**Defect formation energy, outward shift of the neighbours and maximum shift of a host atom across point defects in crystals that contain nitrogen**

I ran PBEsol calculations in the unnamed plane-wave code for 8 point defects in crystals that contain nitrogen. The table gives their defect formation energy, outward shift of the neighbours and maximum shift of a host atom.

| crystal | crystal structure | defect | defect formation energy (eV) | mean outward shift of neighbours (Å) | max. shift of a host atom (Å) |
|---|---|---|---|---|---|
| Al4GaInN6 | Cm | Al vacancy (site 1 of 4), cell of 23 atoms | 9.53 | 0.160 | 0.210 |
| Hf2CN | P-3m1 | Hf vacancy, cell of 35 atoms | 6.48 | 0.107 | 0.134 |
| ZrTiN | Cmmm | N vacancy (next to 4 Ti and 2 Zr), cell of 23 atoms | 4.43 | 0.057 | 0.115 |
| Zr4BrN4Cl3 | – | Cl vacancy (site 1 of 2), sheet, cell of 35 atoms | 4.09 | 0.077 | 0.084 |
| Ta3Nb4VN8 | Cm | Nb vacancy (site 2 of 4), cell of 31 atoms | 4.04 | 0.096 | 0.138 |
| Hf2Ti2NbN5 | R3m | N vacancy (site 1 of 5), cell of 39 atoms | 3.04 | 0.057 | 0.101 |
| NaScZn4N4 | P2/m | Zn vacancy (4-fold site), cell of 29 atoms | 2.28 | 0.147 | 0.317 |
| Sc2GaIn2N5 | R3m | Ga-on-In antisite (site 2 of 2), cell of 30 atoms | -0.49 | -0.097 | 0.106 |

The maximum shift of a host atom of the Zn vacancy in NaScZn4N4 is the largest here, 0.317 Å. The maximum shift of a host atom of the Cl vacancy in Zr4BrN4Cl3 is the smallest, 0.084 Å. Crystals with a larger outward shift of the neighbours mostly have a larger maximum shift of a host atom as well. It is a tendency, not a strict rule. The Cl vacancy in Zr4BrN4Cl3 and the Ga-on-In antisite in Sc2GaIn2N5 go against this. The Cl vacancy in Zr4BrN4Cl3 has the larger outward shift of the neighbours, 0.077 Å against -0.097 Å. Yet its maximum shift of a host atom is smaller, 0.084 Å against 0.106 Å.